## Calculated gap between filled and empty levels and substitution energy of point defects in crystals that contain aluminium

Calculations with HSE06 in VASP give the gap between filled and empty levels and substitution energy of the 8 point defects in crystals that contain aluminium shown in the table.

| crystal | crystal structure | defect | gap between filled and empty levels (eV) | substitution energy (eV) |
|---|---|---|---|---|
| Al4Bi2O9 | Pbam | Sb-doped, cell of 30 atoms | 4.03 | −0.296 |
| AlCdAsSe | R3m | Ga-doped, cell of 28 atoms | 1.83 | 0.460 |
| AlF3 | R-3c | O-doped, cell of 32 atoms | 3.89 | 3.769 |
| AlCuO2 | P6_3/mmc | Co-doped, cell of 32 atoms | 2.68 | 4.268 |
| Al4C3 | R-3m | As-doped, cell of 63 atoms | 1.31 | 4.310 |
| TiAl2O5 | Cmcm | Se-doped, cell of 48 atoms | 3.43 | 5.759 |
| LaAlO3 | R-3c | As-doped, cell of 40 atoms | 3.73 | 7.871 |
| MgAl2O4 | Cmcm | Se-doped, cell of 70 atoms | 4.91 | 8.068 |

Among these crystals the gap between filled and empty levels is largest for Se-doped MgAl2O4 (4.91 eV) and smallest for As-doped Al4C3 (1.31 eV). No consistent connection between gap between filled and empty levels and substitution energy appears in the table. The 5 crystals that contain oxygen have a mean gap between filled and empty levels of 3.76 eV, the others one of 2.34 eV.